Calculated density of states near the Fermi level and work function for films with (010) faces

I calculated the density of states near the Fermi level and work function of 12 films with (010) faces with PBE, using CP2K, and the table lists the results. The structures used here had been relaxed beforehand with PBEsol, not with the method of the calculations themselves.

| crystal | crystal structure | film | DOS within 0.2 eV of the Fermi level (states/eV per atom) | work function (eV) |
|---|---|---|---|---|
| ZrTiSiGe(010) | P2_1/m | 3.7 Å | 1.037 | 4.055 |
| TiTaSi4(010) | Amm2 | 3.5 Å | 0.957 | 4.751 |
| TaW(010) | Cmmm | 6.9 Å | 0.873 | 4.816 |
| Hf4CN(010) | Cmmm | 7.5 Å | 0.814 | 3.369 |
| W3Si4Ge2(010) | Fmm2 | 6.9 Å | 0.703 | 4.293 |
| YNi(010) | Pnma | 6.1 Å | 0.658 | 3.431 |
| TiIrO4(010) | Cmmm | 6.5 Å | 0.606 | 6.045 |
| NiCu5(010) | C2/m | 3.8 Å | 0.576 | 4.711 |
| Ti2Nb3CN4(010) | Immm | 4.3 Å | 0.553 | 3.027 |
| CuAuSn2(010) | Imm2 | 15.7 Å | 0.425 | 4.523 |
| Ta3CN2(010) | Imm2 | 13.5 Å | 0.362 | 4.741 |
| NiSi(010) | – | 8 Å, Ni at the surface | 0.295 | 4.971 |

No crystal here exceeds the work function of TiIrO4(010), which is 6.045 eV, and none falls below that of Ti2Nb3CN4(010), which is 3.027 eV. Knowing the work function of a crystal in this table tells little about its density of states near the Fermi level. A mean work function of 3.712 eV for the 3 crystals that contain carbon stands against a mean of 4.622 eV for all others. A near match in work function (4.816 eV for TaW(010), 4.741 eV for Ta3CN2(010)) does not bring a match in density of states near the Fermi level, which is 0.873 states/eV per atom and 0.362 states/eV per atom respectively.